This table reports the mean nearest-neighbour distance and density of 8 crystals of three elements, calculated with MS-B86bl using VASP. The column of mean atomic masses is derived from the formulas rather than computed.

```
crystal   structure  mean atomic mass (u)  mean nearest-neighbour distance (Å)  density (g/cm³)
LiInSe2    I4_1/amd                  69.9                                2.708             5.14
ZnSiP2        I-42d                  38.9                                2.290             3.37
GePbP2        I-42d                  85.4                                2.487             5.88
SnPbTe2         R3m                 145.3                                3.081             6.99
NbNiGe       P6_3mc                  74.7                                2.466             8.69
Ti2RuSi2     P4/mbm                  50.6                                2.459             5.75
MgAuAs       P6_3mc                  98.7                                2.699             8.50
AlBN2        Pmn2_1                  16.5                                1.644             3.36
```

Moving to entries with a higher mean atomic mass, one usually finds that the mean nearest-neighbour distance is larger as well. One deviation concerns GePbP2 and LiInSe2, where the mean atomic mass is higher for GePbP2 (85.4 u, compared with 69.9 u for LiInSe2) but the mean nearest-neighbour distance of GePbP2 (2.487 Å) is smaller than that of LiInSe2 (2.708 Å). Across the table, the mean nearest-neighbour distance ranges from 1.644 Å for AlBN2 to 3.081 Å for SnPbTe2.